Crystals of space group R-3m: band gaps

Values of band gaps for 10 crystals of space group R-3m are given below. They were calculated with SIESTA at the RPBE level. The crystal structures were relaxed beforehand with PBE. Unlike the other columns, the mean atomic mass follows directly from the formula.

| crystal | band gap (eV) | mean atomic mass (u) |
|---|---|---|
| TlBiTe2 | 0.5 | 167.1 |
| InPb | 0.0 | 161.0 |
| Zr3Hf2C5 | 0.0 | 69.1 |
| PdPtSi4 | 0.0 | 69.0 |
| TaVC2 | 0.0 | 64.0 |
| Nb2SiC | 0.0 | 56.5 |
| Mg2ZnCd4S7 | 0.7 | 56.3 |
| ScInN2 | 1.1 | 46.9 |
| ScGaN2 | 0.9 | 35.7 |
| ScAlN2 | 0.6 | 25.0 |

The band gap grows at each step down the group in the series ScAlN2 0.6 eV, ScGaN2 0.9 eV, ScInN2 1.1 eV. The band gap and the mean atomic mass tend to move in opposite directions in this table. Compare TlBiTe2 with PdPtSi4. The band gap is 0.5 eV for TlBiTe2 and 0.0 eV for PdPtSi4. The mean atomic mass is 167.1 u for TlBiTe2 and 69.0 u for PdPtSi4, so TlBiTe2 has the higher mean atomic mass despite its larger band gap. Of the crystals listed, 3 contain nitrogen. Their mean band gap is 0.9 eV, against 0.2 eV for the others.